Using VASP with r2SCAN, the densities of states near the Fermi level were calculated for 11 crystals of space group P-6m2. The table shows the results. Structures were not relaxed with the method used here but earlier, with LDA. One column is not a calculated result: the mean atomic mass, which is fixed by the formula.

```
crystal    mean atomic mass (u)  DOS within 0.2 eV of the Fermi level (states/eV per atom)
VCo2MoSb4                    94                                                       0.61
InTlCo4                      92                                                       1.18
Ge3Sn                        84                                                       0.42
TaCu2BrN2                    69                                                       0.68
TiVGe2                       61                                                       0.58
NbCu2BrN2                    55                                                       0.67
ZrNbN2                       53                                                       0.37
MnRh3B2C2                    51                                                       0.27
VCu2BrN2                     48                                                       0.43
TiIn2NiO6                    43                                                       0.14
Al6NiRu                      40                                                       0.31
```

On the whole, the mean atomic mass is higher where the density of states near the Fermi level is higher. Compare NbCu2BrN2 with Ge3Sn. The density of states near the Fermi level of NbCu2BrN2 is higher (0.67 states/eV per atom against 0.42 states/eV per atom), while its mean atomic mass is lower (55 u against 84 u). InTlCo4 has the highest density of states near the Fermi level in the table, 1.18 states/eV per atom, and TiIn2NiO6 the lowest, 0.14 states/eV per atom.